### Band gap, density, formation energy and mean nearest-neighbour distance computed for crystals that contain aluminium

7 crystals that contain aluminium were calculated with LDA in CP2K. The table gives their band gap, density, formation energy and mean nearest-neighbour distance.

```
crystal,band gap (eV),density (g/cm³),formation energy (eV/atom),mean nearest-neighbour distance (Å)
Al3Ga2InN6 (P31m),2.287,5.1,-1.16,1.9092
AlGa2As2P (C2),1.247,4.5,-0.42,2.3786
Al3Ga4As7 (R3m),0.875,4.7,-0.40,2.4341
AlGaInBiSb4 (I-4),0.000,5.8,0.04,2.7178
Al3Bi2As (P3m1),0.000,5.7,-0.11,2.5743
AlSiGeO6 (P2),0.000,2.7,-2.33,1.6444
Al3B5As8 (Pm),0.000,4.7,0.11,2.0506
```

The density is highest for AlGaInBiSb4 at 5.8 g/cm³ and lowest for AlSiGeO6 at 2.7 g/cm³. Where the mean nearest-neighbour distance is larger, the density is usually higher too. Counterexample: AlGa2As2P, mean nearest-neighbour distance 2.3786 Å, density 4.5 g/cm³, against Al3Ga2InN6, mean nearest-neighbour distance 1.9092 Å, density 5.1 g/cm³. The mean nearest-neighbour distance is larger for AlGa2As2P, the density lower.